Calculated elastic constant C33 and transverse speed of sound across crystals of four elements

We compute the elastic constant C33 and transverse speed of sound of 10 crystals of four elements with SevenNet-0, using SevenNet 0.13.0, and collect the results in the table.

| crystal | C33 (GPa) | transverse speed of sound (km/s) |
|---|---|---|
| Sr2TiN2F2 (I4/mmm) | 100.8 | 3.0 |
| CsTlPb2F6 (R3) | 30.7 | 1.2 |
| ZrNbV2N4 (P4/mmm) | 683.5 | 2.8 |
| TiAlCoIr (P4mm) | 247.0 | 2.3 |
| TaWMoN3 (R3) | 599.9 | 2.7 |
| MgPbSeS (R3m) | 110.6 | 2.1 |
| TiW2CN2 (P-6m2) | 713.5 | 2.6 |
| Li2TaBiO6 (R3) | 177.1 | 2.9 |
| YGaIn2O6 (R3) | 185.9 | 2.9 |
| Ti2GaCuO6 (R3) | 211.1 | 3.2 |

The elastic constant C33 reaches its maximum for TiW2CN2 (713.5 GPa) and its minimum for CsTlPb2F6 (30.7 GPa). Sorting by the transverse speed of sound leaves the elastic constant C33 without any clear pattern. The mean elastic constant C33 reaches 524.4 GPa among the 4 crystals that contain nitrogen and 160.4 GPa among the rest.